Calculated values of distance to the site's neighbours and change in volume per atom for point defects in crystals that contain niobium

The table below lists the distance to the site's neighbours and change in volume per atom of 11 point defects in crystals that contain niobium, as they were calculated with r2SCAN in GPAW.

| crystal | crystal structure | defect | mean distance to neighbours (Å) | change in volume (%) |
|---|---|---|---|---|
| TaNb5N6 | R32 | 20% Bi | 2.46 | 7.142 |
| NbWCN | Pmm2 | 25% Bi | 2.42 | 6.285 |
| Nb3MoN4 | Pmm2 | 16.7% Sb | 2.40 | 3.999 |
| NbPbS2 | P6_3/mmc | 25% Se | 2.59 | 2.876 |
| Nb3Sn | Pm-3n | 16.7% Zr | 3.13 | 2.832 |
| NbP | I4_1md | 25% Se | 2.60 | 2.552 |
| TaNbSi4 | P2 | 8.33% Al | 2.86 | 1.015 |
| Nb2AlCu | Pmmm | 25% Zn, +1% biaxial strain in the (001) plane | 2.83 | 0.678 |
| Nb4AlC3 | P6_3/mmc | 25% Zn | 3.00 | -0.206 |
| TaNbP2 | Cm | 25% Ti | 2.52 | -0.278 |
| Hf2NbVC4 | Pmmm | 25% N | 2.23 | -1.374 |

No clear relation between the distance to the site's neighbours and the change in volume per atom appeared in this table.